# A table of maximum atomic spin moments for crystals that contain niobium

The table lists the maximum atomic spin moments of 6 crystals that contain niobium, which I calculated with PBEsol in FLEUR. The geometries used here had been relaxed with r2SCAN in advance. Unlike the other columns, the mean atomic mass follows directly from the formula.

```json
[
  {"crystal": "NbCo2Pt (P4/mmm)", "mean atomic mass (u)": 101, "max. spin moment of an atom (μB)": 0.508},
  {"crystal": "NbCo (WC type)", "mean atomic mass (u)": 76, "max. spin moment of an atom (μB)": 0.807},
  {"crystal": "NbCo2Ni (P4/mmm)", "mean atomic mass (u)": 67, "max. spin moment of an atom (μB)": 0.422},
  {"crystal": "HfNbV2N4 (P4/mmm)", "mean atomic mass (u)": 54, "max. spin moment of an atom (μB)": 0.893},
  {"crystal": "Nb3VO8 (Cmmm)", "mean atomic mass (u)": 38, "max. spin moment of an atom (μB)": 1.857},
  {"crystal": "NbVO4 (Cmmm)", "mean atomic mass (u)": 35, "max. spin moment of an atom (μB)": 1.535}
]
```

As a tendency, the crystals whose maximum atomic spin moment is larger have a lower mean atomic mass. One exception is NbCo2Pt: its maximum atomic spin moment is larger than that of NbCo2Ni (0.508 μB against 0.422 μB), yet its mean atomic mass is higher (101 u against 67 u). For the 3 crystals that contain vanadium, the maximum atomic spin moment averages 1.428 μB, while the others average 0.579 μB. At the top of the range in maximum atomic spin moment is Nb3VO8 with 1.857 μB, at the bottom NbCo2Ni with 0.422 μB.